Crystals of space group R3m that contain selenium: band gaps

Calculated with r2SCAN+D3(BJ) in VASP 6.6.1, the band gaps of 11 crystals of space group R3m that contain selenium are summarized in the following table. Prior to these calculations, all structures were relaxed with PBE+D3(BJ). Unlike the other columns, the mean atomic mass is obtained from the formula rather than from the calculations.

| crystal | band gap (eV) | mean atomic mass (u) |
|---|---|---|
| Bi2Sb2Se3S3 | 0.51 | 99 |
| Ga2SeS | 1.52 | 63 |
| Al2SeS | 1.57 | 41 |
| Sb2Te2Se | 0.22 | 116 |
| In8TeSe6S | 0.72 | 97 |
| Bi2Te2Se | 0.61 | 150 |
| BiSbSeS2 | 0.43 | 95 |
| Bi2Sb2Te5Se | 0.19 | 138 |
| ZnSnSe2 | 0.66 | 86 |
| In4Se3S | 0.62 | 91 |
| Bi2TeSeS | 0.38 | 131 |

With few exceptions, the mean atomic mass is lower where the band gap is larger. For Bi2Te2Se and Sb2Te2Se, the trend does not hold: the band gap is 0.61 eV for Bi2Te2Se and 0.22 eV for Sb2Te2Se, whereas the mean atomic mass is 150 u and 116 u, respectively, so the mean atomic mass of Bi2Te2Se is higher. Nor does the tendency hold for In8TeSe6S and In4Se3S. Here the band gap of In8TeSe6S, 0.72 eV, is larger than the 0.62 eV of In4Se3S, but the corresponding mean atomic mass values are 97 u and 91 u, so the mean atomic mass of In8TeSe6S is higher. Al2SeS shows the largest band gap in the set, 1.57 eV, and Bi2Sb2Te5Se the smallest, 0.19 eV.